Using SevenNet 0.13.0 with SevenNet-l3i5, the formation energy, density and mean nearest-neighbour distance were calculated for 9 crystals of space group R-3m, and the table below presents them side by side. The column for mean atomic mass stands apart from the rest, because it is determined by the formula rather than obtained from the calculations.

```
crystal     mean atomic mass (u)  formation energy (eV/atom)  density (g/cm³)  mean nearest-neighbour distance (Å)
SrCaScReO6                 45.49                     -2.6046            5.780                                2.135
ZrGeO4                     37.98                     -2.0961            6.025                                2.114
NbV2B6                     28.85                     -0.6978            5.657                                1.948
CoRuSi4                    45.39                     -0.4296            5.415                                2.307
LiHg3O2                   106.78                     -0.3401            8.887                                2.041
Al3Ni                      34.91                     -0.2434            4.028                                2.551
Ta2W3                     182.68                     -0.1535           18.132                                2.773
GeSb2Te4                  118.08                     -0.0186            6.401                                2.992
CoRu                       80.00                      0.2032           10.630                                2.583
```

CoRu stands out with a formation energy of 0.2032 eV/atom, the highest in the table, while the formation energy of SrCaScReO6, at -2.6046 eV/atom, is the lowest. On the whole, the formation energy and the mean nearest-neighbour distance rise together: where the formation energy is higher, the mean nearest-neighbour distance is mostly larger too, with some exceptions. A counterexample is provided by NbV2B6, whose formation energy of -0.6978 eV/atom is higher than the -2.6046 eV/atom of SrCaScReO6, while its mean nearest-neighbour distance (1.948 Å) is nevertheless smaller than the 2.135 Å of SrCaScReO6. Averaged over the 3 crystals that contain oxygen, the formation energy comes to -1.6803 eV/atom. The remaining crystals give a mean of -0.2233 eV/atom.